# Crystals of three elements: formation energy and effective hole mass

For 9 crystals of three elements, formation energy and effective hole mass were calculated with OFR2, using VASP.

| crystal | structure | formation energy (eV/atom) | hole mass (mₑ) |
|---|---|---|---|
| ZrAlAu | half-Heusler | −0.64 | 0.30 |
| Ba5Se4S | Immm | −2.23 | 0.53 |
| SnSiO4 | R3m | −1.96 | 3.03 |
| CsNa2P | Heusler | −0.24 | 0.34 |
| B2PN | Pmn2_1 | −0.41 | 0.37 |
| CsNa2Bi | Heusler | −0.41 | 0.14 |
| Lu2SnTe | I-42d | −0.46 | 0.48 |
| CsNa2As | Heusler | −0.35 | 0.28 |
| MgWN2 | P6_3/mmc | −1.11 | 0.38 |

Where the effective hole mass is larger, the formation energy is usually lower. Compare CsNa2P and CsNa2Bi: the effective hole mass is larger for CsNa2P (0.34 mₑ, against 0.14 mₑ), but the formation energy is higher (−0.24 eV/atom, against −0.41 eV/atom). A further exception: B2PN has a larger effective hole mass than ZrAlAu, 0.37 mₑ against 0.30 mₑ, but its formation energy is higher, −0.41 eV/atom against −0.64 eV/atom. Split by whether they contain sodium, the crystals give mean formation energy values of −0.33 eV/atom (3 crystals) and −1.14 eV/atom (the rest).